A table of calculated band gap, density and density of states near the Fermi level for crystals that contain gallium

Calculations with LDA in SIESTA 5.4.2 gave the band gap, density and density of states near the Fermi level for 10 crystals that contain gallium, which are tabulated below. Unlike the other columns, the mean atomic mass was derived from the formula rather than calculated.

```
crystal            mean atomic mass (u)  band gap (eV)  density (g/cm³)  DOS within 0.2 eV of the Fermi level (states/eV per atom)
V2Ga (I4/mmm)                      57.2            0.0              7.2                                                        0.9
GaMo3 (Pm-3n)                      89.4            0.0             10.1                                                        0.4
Ga3SbTe6 (R3m)                    109.7            0.0              6.8                                                        0.4
GaIn (CsCl type)                   92.3            0.0              7.1                                                        0.4
GaNi2Bi (Pmc2_1)                   99.0            0.0             10.6                                                        0.3
Zn2Ga2Se5 (P-3m1)                  73.9            0.0              6.4                                                        0.2
Ga2GeS4 (R-3m)                     48.6            0.0              4.4                                                        0.2
Al3Ga2AsN4 (Imm2)                  35.1            0.0              4.7                                                        0.1
GaTlTeSe (R3m)                    120.2            0.0              6.8                                                        0.1
Ga5As4N (R3m)                      66.2            0.0              5.4                                                        0.1
```

- A higher density was, as a rule, accompanied by a higher density of states near the Fermi level.
- The comparison of GaTlTeSe with Ga2GeS4 ran counter to this: a density of 6.8 g/cm³ against 4.4 g/cm³ came with a density of states near the Fermi level of 0.1 states/eV per atom against 0.2 states/eV per atom, so the density of states near the Fermi level of GaTlTeSe was lower.
- The calculations placed GaNi2Bi at the top of the range in density, with 10.6 g/cm³, and Ga2GeS4 at the bottom, with 4.4 g/cm³.

Band gaps calculated with LDA are usually smaller than measured ones. The densities reported here were probably slightly too high, since LDA usually yields volumes slightly smaller than measured.